### Density, lattice parameter a and formation energy of crystals of space group P-43m

I calculated the density, lattice parameter a and formation energy of 8 crystals of space group P-43m with SevenNet-l3i5+D3(BJ) in SevenNet 0.13.0, and the table below lists the results. I did not calculate the mean atomic mass. It comes from the chemical formula alone.

| crystal | density (g/cm³) | a (Å) | mean atomic mass (u) | formation energy (eV/atom) |
|---|---|---|---|---|
| CdHg3Te4 | 7.249 | 6.5462 | 153.07 | −0.17 |
| ZnPb3Te4 | 5.941 | 6.9430 | 149.67 | −0.16 |
| Cd3HgTe4 | 6.241 | 6.5334 | 131.03 | −0.30 |
| Zn3PbTe4 | 5.913 | 6.3545 | 114.22 | −0.28 |
| GaIn3N4 | 6.670 | 4.8918 | 58.78 | −0.14 |
| MgCd3O4 | 5.722 | 4.9797 | 53.19 | −1.42 |
| Ga3InN4 | 6.304 | 4.6430 | 47.50 | −0.42 |
| Mg3CdO4 | 3.967 | 4.7080 | 31.17 | −2.25 |

As a rule, a higher formation energy goes with a higher density in this table. Compare ZnPb3Te4 with Ga3InN4: the first has the higher formation energy (−0.16 eV/atom against −0.42 eV/atom) and still the lower density (5.941 g/cm³ against 6.304 g/cm³).